Computed ionisation energy and minimum direct gap of films with (010) faces

This table covers 9 films with (010) faces. The columns give ionisation energy and minimum direct gap, calculated with PBEsol using GPAW 26.7.0. These calculations start from structures already relaxed with r2SCAN.

| crystal | crystal structure | film | ionisation energy (eV) | minimum direct gap (eV) |
|---|---|---|---|---|
| AlGaInP3(010) | Cm | 3.9 Å | 5.65 | 2.2 |
| BiSeI(010) | Pnma | 4.2 Å | 5.77 | 2.1 |
| AlGa3As3P(010) | Cm | 4.0 Å | 5.38 | 2.0 |
| BeCd4Te3Se2(010) | Cm | 6.5 Å | 5.52 | 1.7 |
| Al2Ga2AsP3(010) | Cm | 9.8 Å | 5.36 | 1.2 |
| Si5Sn(010) | Imm2 | 5.9 Å, H-capped | 4.25 | 1.1 |
| ZnHg2Te3(010) | Imm2 | 6.9 Å | 5.05 | 1.0 |
| Ga2In2SbAs3(010) | Cm | 8.4 Å | 4.79 | 1.0 |
| HgP4(010) | P2_1/c | 7.8 Å | 4.82 | 0.7 |

For the ionisation energy, Si5Sn(010) marks the low end of the table and BiSeI(010) the high end. The minimum direct gap and the ionisation energy tend to rise together. One exception involves Si5Sn(010) and HgP4(010). Of the two, Si5Sn(010) has the larger minimum direct gap, 1.1 eV to 0.7 eV. Its ionisation energy, at 4.25 eV, is lower than the 4.82 eV of HgP4(010). For the 3 crystals that contain aluminium, the mean ionisation energy is 5.46 eV. For the rest it is 5.03 eV.